Calculations with HSE06 in the unnamed plane-wave code were carried out for 9 point defects in crystals that contain sulfur, and the resulting gap between filled and empty levels and maximum shift of a host atom are collected in the table.

| crystal | crystal structure | defect | gap between filled and empty levels (eV) | max. shift of a host atom (Å) |
|---|---|---|---|---|
| La3SO3 | R-3 | S vacancy, cell of 27 atoms | 0.733 | 0.023 |
| Mg3Cd3Te2S4 | Pm | Cd-on-Mg antisite (site 1 of 3), cell of 48 atoms | 1.801 | 0.091 |
| Pb7TeSeS5 | R3m | S vacancy (site 2 of 5), cell of 41 atoms | 0.406 | 0.107 |
| BaAl2Se2S2 | Cccm | Se vacancy, cell of 41 atoms | 2.965 | 0.250 |
| Pb6Te2Se3S | C2/m | Se-on-Pb antisite (site 2 of 2), cell of 36 atoms | 0.992 | 0.426 |
| Zn7Te4S3 | Imm2 | S vacancy (site 1 of 2), cell of 27 atoms | 1.513 | 0.787 |
| Ga2SeS2 | I4_1md | S vacancy, cell of 39 atoms | 2.797 | 1.052 |
| Ga2Se2S | Imm2 | Ga vacancy, cell of 44 atoms | 0.842 | 1.566 |
| Zn3Cd4SeS6 | R3m | Cd interstitial, cell of 43 atoms | 1.658 | 2.201 |

In terms of maximum shift of a host atom, the Cd interstitial in Zn3Cd4SeS6 comes out on top with 2.201 Å, and the S vacancy in La3SO3 at the bottom with 0.023 Å. When maximum shift of a host atom is compared with gap between filled and empty levels, no clear pattern is found for these crystals.